# Calculated band gap and mean nearest-neighbour distance for crystals of space group P312

The table below lists the band gap and mean nearest-neighbour distance of 9 crystals of space group P312, which I calculated with PBEsol in CP2K.

| crystal | band gap (eV) | mean nearest-neighbour distance (Å) |
|---|---|---|
| KPtS6I | 0.000 | 2.467 |
| ScInCu2O4 | 1.057 | 1.916 |
| HfGeO4 | 4.346 | 1.792 |
| TiGeO4 | 3.805 | 1.768 |
| Ta6CN2 | 0.000 | 2.147 |
| HfMoN2 | 0.000 | 2.206 |
| SiGeO4 | 3.938 | 1.656 |
| TiMoN2 | 0.000 | 2.134 |
| GeSnO4 | 2.149 | 1.807 |

The mean nearest-neighbour distance ranges from 1.656 Å for SiGeO4 to 2.467 Å for KPtS6I. Sorting by mean nearest-neighbour distance roughly reverses the order by band gap, since larger mean nearest-neighbour distances tend to come with smaller band gaps. HfGeO4 and TiGeO4 go against this. HfGeO4 has the larger mean nearest-neighbour distance of the two, 1.792 Å compared with 1.768 Å, but its band gap, 4.346 eV, is larger than the 3.805 eV of TiGeO4. HfGeO4 and GeSnO4 have nearly the same mean nearest-neighbour distance (1.792 Å and 1.807 Å) but clearly different band gaps: 4.346 eV and 2.149 eV. Band gaps from PBEsol are usually smaller than measured ones.